Mean nearest-neighbour distance and work function of films that contain vanadium

For 18 films that contain vanadium, we calculated the mean nearest-neighbour distance and work function with LDA, running VASP. Here is what came out.

| crystal | crystal structure | film | mean nearest-neighbour distance (Å) | work function (eV) |
|---|---|---|---|---|
| Sc2VN3(10-10) | P-3m1 | 10.5 Å | 2.0335 | 3.16 |
| ZrVSi2(100) | Pmn2_1 | 5.5 Å | 2.4384 | 4.18 |
| TiVSi4(001) | – | 8 Å, V at the surface | 2.4415 | 4.32 |
| Ta3V2N5(11-20) | – | 7 Å, V at the surface | 2.0608 | 4.43 |
| Ta2VCN2(010) | Amm2 | 17.8 Å | 1.9636 | 4.46 |
| TaVC2(10-10) | R-3m | 5.2 Å | 1.9510 | 4.55 |
| VCrW(001) | – | 13 Å, Cr at the surface | 2.4028 | 4.64 |
| VO2(001) | P4_2/mnm | 6.8 Å | 1.8171 | 4.74 |
| TiVCo2Si2(010) | P2_1/m | 7.2 Å | 2.2796 | 4.81 |
| VN(110) | zinc blende | 7.7 Å | 1.8249 | 4.81 |
| VWMo(001) | – | 13 Å, Mo at the surface | 2.5383 | 4.82 |
| VW2(001) | – | 13 Å, W at the surface | 2.5571 | 5.05 |
| TaV2W3(010) | Cmmm | 6.7 Å | 2.6223 | 5.08 |
| V5Se2O8(100) | – | 11 Å, Se at the surface | 1.9019 | 5.09 |
| VNi2(001) | Immm | 7.4 Å | 2.4321 | 5.27 |
| VRuO4(010) | P2_1/c | 7.1 Å | 1.8311 | 5.60 |
| VWO4(010) | Cmmm | 6.7 Å | 1.8736 | 5.99 |
| VIrO4(100) | Cmmm | 6.3 Å | 1.8577 | 6.36 |

Across these crystals, the work function does not follow the mean nearest-neighbour distance in any obvious direction. Splitting the table, we find a mean work function of 5.56 eV for the 5 crystals that contain oxygen and 4.58 eV for the others.